# Band gaps for a set of crystals of space group I4mm

For this exercise I calculated the band gaps of 11 crystals of space group I4mm with r2SCAN+rVV10, running VASP, and collected the results in the table below. I took crystal structures that had already been relaxed with PBEsol. The mean atomic mass column is taken from the formula, not from the calculations.

```
crystal,band gap (eV),mean atomic mass (u)
NaLaTiO4,2.7,39.11
SrLi2TaNbO7,2.0,40.61
KLaTiO4,2.4,41.41
TaVO5,0.4,44.56
Ca4SbPO,1.5,47.01
RbLaTiO4,3.0,48.03
Al4CoNiAg2,0.0,55.16
CaIrSi3,0.0,63.31
MoSiGe,0.0,65.55
ZrIrSi3,0.0,73.54
HfMoSe5,0.0,95.61
```

On the whole, band gap falls as mean atomic mass rises in this table, though not in every case. There are exceptions, such as RbLaTiO4 and SrLi2TaNbO7: RbLaTiO4 has the higher mean atomic mass (48.03 u against 40.61 u), yet its band gap is larger (3.0 eV against 2.0 eV).